Each row of the table is one of 10 point defects in crystals that contain niobium. The columns give the defect formation energy and density of states near the Fermi level. All entries were obtained with PBEsol in the unnamed plane-wave code.

```json
[
  {"crystal": "TiNbC", "crystal structure": "P3m1", "defect": "N interstitial, cell of 28 atoms", "defect formation energy (eV)": -3.929, "DOS within 0.4 eV of the Fermi level (states/eV per atom)": 0.613},
  {"crystal": "TaNbN2", "crystal structure": "P-6m2", "defect": "Nb-on-Ta antisite, cell of 48 atoms", "defect formation energy (eV)": -0.151, "DOS within 0.4 eV of the Fermi level (states/eV per atom)": 0.191},
  {"crystal": "NbSi3C4", "crystal structure": "P3m1", "defect": "Li interstitial, cell of 33 atoms", "defect formation energy (eV)": 0.720, "DOS within 0.4 eV of the Fermi level (states/eV per atom)": 0.331},
  {"crystal": "Nb3P2C", "crystal structure": "R32", "defect": "C-on-P antisite, cell of 24 atoms", "defect formation energy (eV)": 2.030, "DOS within 0.4 eV of the Fermi level (states/eV per atom)": 0.633},
  {"crystal": "NbWTe4", "crystal structure": "–", "defect": "Te vacancy (next to 1 Nb and 2 W), sheet, cell of 35 atoms", "defect formation energy (eV)": 2.125, "DOS within 0.4 eV of the Fermi level (states/eV per atom)": 0.613},
  {"crystal": "NbSi2", "crystal structure": "P6_422", "defect": "Nb vacancy, cell of 26 atoms", "defect formation energy (eV)": 2.131, "DOS within 0.4 eV of the Fermi level (states/eV per atom)": 0.325},
  {"crystal": "Ta6NbCu2Ru5", "crystal structure": "Pm", "defect": "Ru vacancy (site 1 of 5), cell of 27 atoms", "defect formation energy (eV)": 2.348, "DOS within 0.4 eV of the Fermi level (states/eV per atom)": 0.651},
  {"crystal": "TaNbVC3", "crystal structure": "C2/m", "defect": "Ta vacancy, cell of 23 atoms", "defect formation energy (eV)": 5.108, "DOS within 0.4 eV of the Fermi level (states/eV per atom)": 0.355},
  {"crystal": "TaNbP2", "crystal structure": "Imm2", "defect": "Nb vacancy, cell of 31 atoms", "defect formation energy (eV)": 5.121, "DOS within 0.4 eV of the Fermi level (states/eV per atom)": 0.453},
  {"crystal": "TaNb2C3", "crystal structure": "P2/m", "defect": "Ta vacancy, cell of 23 atoms", "defect formation energy (eV)": 5.162, "DOS within 0.4 eV of the Fermi level (states/eV per atom)": 0.315}
]
```

No clear tendency links the density of states near the Fermi level to the defect formation energy here. The Ru vacancy in Ta6NbCu2Ru5 has the highest density of states near the Fermi level of the table, 0.651 states/eV per atom. The Nb-on-Ta antisite in TaNbN2 has the lowest, 0.191 states/eV per atom. All defects are taken as neutral. Atoms are exchanged with the pure elements.